For 6 point defects in crystals that contain titanium, the density of states near the Fermi level and maximum atomic spin moment were computed with LDA in SIESTA, and the results appear in the table. The calculations started from structures that had already been relaxed with r2SCAN.

```
crystal     crystal structure                                      defect  DOS within 0.4 eV of the Fermi level (states/eV per atom)  max. spin moment of an atom (μB)
ZrHf3Ti2N6               C2/m                   V-doped, cell of 24 atoms                                                       0.38                             0.964
Ti3CrN4                P4/mmm                Cr vacancy, cell of 31 atoms                                                       0.42                             1.998
Ti2NbSi2               P4/mbm                  Mn-doped, cell of 30 atoms                                                       0.55                             2.006
TiCr2             cubic Laves                  Mn-doped, cell of 24 atoms                                                       0.81                             1.939
TiH                 rock salt                  Fe-doped, cell of 32 atoms                                                       0.84                             1.889
Ti3Mn8Al                 P3m1  Mn vacancy (site 1 of 4), cell of 35 atoms                                                       1.18                             1.036
```

Among these crystals, Mn-doped Ti2NbSi2 had the largest maximum atomic spin moment, at 2.006 μB, and V-doped ZrHf3Ti2N6 the smallest, at 0.964 μB. Across these crystals, the maximum atomic spin moment and the density of states near the Fermi level appeared to vary independently.